Layer spacing and ionisation energy in sheets that contain selenium

We calculated the layer spacing and ionisation energy of 11 sheets that contain selenium. The method was optB88-vdW. The program was CP2K 2026.2. The results are collected in the table below.

```
crystal                        form  layer spacing (Å)  ionisation energy (eV)
WSe2                       5 layers              6.678                    5.08
W2Se3S                     2 layers              6.559                    5.00
HfSe2                      2 layers              6.252                    5.85
WMoSe4                     2 layers              6.668                    5.30
PtSeS                      4 layers              5.375                    5.55
PtSe2                      2 layers              5.382                    5.21
HfSeS                      3 layers              6.067                    6.09
Sb2Se3      turned 180°, Se over Se             10.621                    5.58
PtSnSe4                    3 layers              5.825                    5.55
Zr2HfTiSe8                 2 layers              6.218                    5.65
Hf3Se5S                    2 layers              6.212                    5.99
```

The layer spacing is largest for Sb2Se3. Its value is 10.621 Å. The layer spacing is smallest for PtSeS. Its value is 5.375 Å. Does the ionisation energy depend on the layer spacing here? The table gives no clear sign of it. Now split the table into two groups. 3 crystals contain platinum. Their mean layer spacing is 5.527 Å. The remaining crystals have a mean layer spacing of 6.909 Å.